The following values are calculated, not measured: band gaps for 12 crystals that contain tin, obtained with mBJ in VASP 6.6.1. The geometries used here come from an earlier relaxation with PBEsol. The mean atomic mass follows from the formula alone and was not calculated.

```
crystal,structure,band gap (eV),mean atomic mass (u)
SnSe,rock salt,0.0,99
SnPb2S3,P-3m1,0.6,105
GeSnO2,P4mm,0.8,56
Sn2Pb4Bi2O13,Imm2,1.7,81
Ti2GeSnO6,P4/mmm,1.8,38
HfGe2SnO6,I4/m,2.3,54
Ta2Sn2Pb4O13,Imm2,2.4,78
SiSn3O8,P2,3.1,43
Mg2SiSnN4,Pc,3.2,31
CaMgSnO4,I4mm,4.1,35
Sr2HfSnO6,P4/m,4.9,57
Ca6SnO8,Fm-3m,5.6,32
```

The mean atomic mass and the band gap broadly move in opposite directions. Crystals with a higher mean atomic mass mostly have a smaller band gap. An exception is Sr2HfSnO6: its mean atomic mass (57 u) is higher than that of Ti2GeSnO6 (38 u), yet its band gap (4.9 eV) is larger than that of Ti2GeSnO6 (1.8 eV). The band gap ranges from 0.0 eV for SnSe to 5.6 eV for Ca6SnO8.